I calculated the formation energy and band gap of 14 crystals of 5 elements with PBE, using CP2K, and collected the results in the table below. Unlike the other columns, the mean atomic mass needs no calculation beyond the formula.

| crystal | structure | formation energy (eV/atom) | mean atomic mass (u) | band gap (eV) |
|---|---|---|---|---|
| MgHfZnSiO6 | R3 | -2.63 | 39.2 | 3.9 |
| Li2ZrAlBO6 | R3m | -2.46 | 21.7 | 3.1 |
| BaSrZrSnO6 | Pmmm | -2.68 | 53.1 | 2.8 |
| SrCaZrTiO6 | I-4 | -3.18 | 36.3 | 2.8 |
| LuYIr6B3C | P-6m2 | -0.47 | 121.8 | 0.0 |
| Al3Ga3CoNiPt2 | Pm | -0.59 | 79.8 | 0.0 |
| Co2PdPtSiGe3 | Pm | -0.38 | 83.2 | 0.0 |
| Ga4In6SbAs3P6 | Pm | -0.25 | 75.0 | 0.0 |
| HfSiGe3SnP8 | Pm | 0.07 | 56.5 | 0.0 |
| Ag2As2TeSe2S3 | Cm | 0.00 | 74.7 | 0.0 |
| Ge2BiSbTe2Se3 | Cm | -0.17 | 107.6 | 0.0 |
| Sc2Ga2SbAsP2 | Pmm2 | -0.51 | 61.0 | 0.0 |
| Ba6Sr6Pb4S3O | Fmm2 | -1.14 | 114.5 | 0.0 |
| Ni3Pd2PtSiGe2 | Pm | -0.42 | 84.1 | 0.0 |

- On the whole, a larger band gap goes with a lower formation energy in this table.
- Compare MgHfZnSiO6 with SrCaZrTiO6. With 3.9 eV against 2.8 eV, MgHfZnSiO6 has a larger band gap, yet its formation energy of -2.63 eV/atom is higher than the -3.18 eV/atom of SrCaZrTiO6.
- Averaged over the 3 crystals that contain zirconium, the formation energy is -2.77 eV/atom. For the rest it is -0.59 eV/atom.
- The formation energy ranges from -3.18 eV/atom for SrCaZrTiO6 up to 0.07 eV/atom for HfSiGe3SnP8.